Debye temperature, Young's modulus and maximum zone-centre phonon frequency without LO shift for crystals of two elements

For a first look at crystals of two elements, the table shows the Debye temperature, Young's modulus and maximum zone-centre phonon frequency without LO shift of 8 of them, as calculated with PET-OMAD-S in UPET 0.3.1.

<table>
<tr><th>crystal</th><th>structure</th><th>elastic Debye temperature (K)</th><th>Young's modulus (GPa)</th><th>max. phonon at Γ, no LO shift (cm⁻¹)</th></tr>
<tr><td>InI</td><td>Cmcm</td><td>132.66</td><td>25.2</td><td>87.90</td></tr>
<tr><td>CaBr2</td><td>Pnnm</td><td>178.19</td><td>25.9</td><td>206.37</td></tr>
<tr><td>NaAg2</td><td>cubic Laves</td><td>232.07</td><td>61.9</td><td>217.98</td></tr>
<tr><td>NbMo</td><td>P2_1/m</td><td>329.52</td><td>162.9</td><td>240.44</td></tr>
<tr><td>VZn3</td><td>Cu3Au type</td><td>417.10</td><td>175.2</td><td>275.91</td></tr>
<tr><td>CoSe2</td><td>Pa-3</td><td>407.85</td><td>182.9</td><td>255.67</td></tr>
<tr><td>GeO2</td><td>I4_1/amd</td><td>606.74</td><td>227.2</td><td>789.92</td></tr>
<tr><td>Be5Pt</td><td>F-43m</td><td>690.10</td><td>333.8</td><td>879.75</td></tr>
</table>

The highest Young's modulus belongs to Be5Pt (333.8 GPa), and the lowest to InI (25.2 GPa). As a general tendency, the Debye temperature is higher where the Young's modulus is higher. CoSe2 and VZn3 go against this. With 182.9 GPa, CoSe2 has the higher Young's modulus (for VZn3 it is 175.2 GPa), but the Debye temperature of CoSe2, 407.85 K, is lower than that of VZn3, 417.10 K.